Defect formation energy, maximum shift of a host atom and outward shift of the neighbours of point defects in crystals that contain indium

The following table contains calculated defect formation energy, maximum shift of a host atom and outward shift of the neighbours for 8 point defects in crystals that contain indium. The calculations used PBEsol as implemented in VASP.

| crystal | crystal structure | defect | defect formation energy (eV) | max. shift of a host atom (Å) | mean outward shift of neighbours (Å) |
|---|---|---|---|---|---|
| In2Ge2O7 | Fd-3m | In-on-Ge antisite, cell of 44 atoms | 3.2 | 0.260 | 0.20 |
| AlIn2Sb3 | I-4m2 | Sb-on-In antisite, cell of 30 atoms | 1.4 | 0.143 | 0.14 |
| AlGaIn2O6 | P-6m2 | In-on-Ga antisite, cell of 40 atoms | 1.5 | 0.126 | 0.12 |
| Sc2InNi2 | P4/mbm | Sc-on-In antisite, cell of 30 atoms | 0.6 | 0.114 | 0.03 |
| Al6GaInN8 | Pm | N vacancy (site 4 of 8), cell of 31 atoms | 4.2 | 0.399 | -0.01 |
| InSb | zinc blende | In-on-Sb antisite, cell of 32 atoms | 1.6 | 0.050 | -0.05 |
| In4Sb2AsP | R3m | P-on-As antisite, cell of 32 atoms | 0.1 | 0.075 | -0.06 |
| Al2In4Sb3P3 | P3m1 | Sb vacancy (next to 3 Al and 1 In), cell of 35 atoms | 3.1 | 0.474 | -0.43 |

- In general, the maximum shift of a host atom is larger where the defect formation energy is higher.
- Although the In-on-Sb antisite in InSb has a higher defect formation energy than the Sb-on-In antisite in AlIn2Sb3 (1.6 eV and 1.4 eV), its maximum shift of a host atom of 0.050 Å is smaller than the 0.143 Å of the Sb-on-In antisite in AlIn2Sb3.
- The defect formation energy ranges from 0.1 eV for the P-on-As antisite in In4Sb2AsP to 4.2 eV for the N vacancy in Al6GaInN8.

Defect energies are stated for neutral defects, with the pure elements as the reservoir for atoms added or removed.